**Point defects in crystals that contain oxygen with their calculated maximum atomic spin moment and maximum gap near the Fermi level**

Below are 8 point defects in crystals that contain oxygen with their maximum atomic spin moment and maximum gap near the Fermi level. The values come from AK13 calculations run in VASP. Relaxation of the structures was done earlier, using r2SCAN.

<table>
<tr><th>crystal</th><th>crystal structure</th><th>defect</th><th>max. spin moment of an atom (μB)</th><th>max. gap near the Fermi level (eV)</th></tr>
<tr><td>Al2O3</td><td>R-3c</td><td>Li-doped, cell of 40 atoms</td><td>0.25</td><td>7.64</td></tr>
<tr><td>SiO2</td><td>P3_221</td><td>16.7% Au</td><td>0.27</td><td>3.98</td></tr>
<tr><td>HfO2</td><td>Pca2_1</td><td>H-doped, cell of 24 atoms</td><td>0.25</td><td>3.06</td></tr>
<tr><td>LiNbO3</td><td>R3c</td><td>Hf-doped, cell of 40 atoms</td><td>0.48</td><td>2.92</td></tr>
<tr><td>BaTiO3</td><td>P4mm</td><td>12.5% Mg</td><td>0.23</td><td>2.51</td></tr>
<tr><td>AlCuO2</td><td>P6_3/mmc</td><td>P-doped, cell of 32 atoms</td><td>0.31</td><td>1.62</td></tr>
<tr><td>InGaZnO4</td><td>R3m</td><td>Au-doped, cell of 28 atoms</td><td>0.86</td><td>0.77</td></tr>
<tr><td>Mn3WO6</td><td>R-3</td><td>Mo-doped, cell of 40 atoms</td><td>4.58</td><td>0.76</td></tr>
</table>

In most pairs of crystals, the one with the larger maximum gap near the Fermi level has the smaller maximum atomic spin moment. SiO2 with 16.7% Au and BaTiO3 with 12.5% Mg go against this. Although SiO2 with 16.7% Au has the larger maximum gap near the Fermi level of the two (3.98 eV and 2.51 eV), its maximum atomic spin moment of 0.27 μB is larger than the 0.23 μB of BaTiO3 with 12.5% Mg.